Below you'll find 9 crystals that contain molybdenum with their formation energy and minimum direct gap. These are calculated values. The method was PBE, run in GPAW. The mean atomic mass is simply taken from the composition.

\begin{tabular}{lrrrr}
\hline
crystal & structure & mean atomic mass (u) & formation energy (eV/atom) & minimum direct gap (eV) \\
\hline
WMoO6 & P4/mmm & 46.97 & -1.98 & 0.2 \\
WMoO6 & P4mm & 46.97 & -2.04 & 0.2 \\
InAgMo2O8 & I-4 & 45.22 & -1.59 & 0.9 \\
W3MoO12 & R-3 & 52.47 & -2.05 & 0.4 \\
W3MoO12 & Amm2 & 52.47 & -2.10 & 0.4 \\
WMoO6 & P2\_1/m & 46.97 & -2.03 & 0.2 \\
W3MoO12 & P4 & 52.47 & -2.09 & 0.4 \\
CdMoSnO6 & P312 & 47.01 & -1.56 & 2.1 \\
HfMoO5 & Pm & 50.63 & -2.46 & 1.0 \\
\hline
\end{tabular}

The highest formation energy belongs to CdMoSnO6, with -1.56 eV/atom. The lowest belongs to HfMoO5, with -2.46 eV/atom. Crystals with a higher mean atomic mass mostly have a lower formation energy. It is a tendency, not a strict rule. Compare W3MoO12 (R-3) with HfMoO5. W3MoO12 (R-3) has the higher mean atomic mass of the two, 52.47 u against 50.63 u. Its formation energy is still higher, -2.05 eV/atom against -2.46 eV/atom. Another exception is CdMoSnO6 compared with WMoO6 (P4/mmm). CdMoSnO6 has the higher mean atomic mass, at 47.01 u against 46.97 u. Its formation energy is nonetheless higher, at -1.56 eV/atom against -1.98 eV/atom for WMoO6 (P4/mmm). WMoO6 (P2_1/m) has a mean atomic mass of 46.97 u and CdMoSnO6 one of 47.01 u, nearly the same. The formation energy is -2.03 eV/atom for WMoO6 (P2_1/m) but -1.56 eV/atom for CdMoSnO6.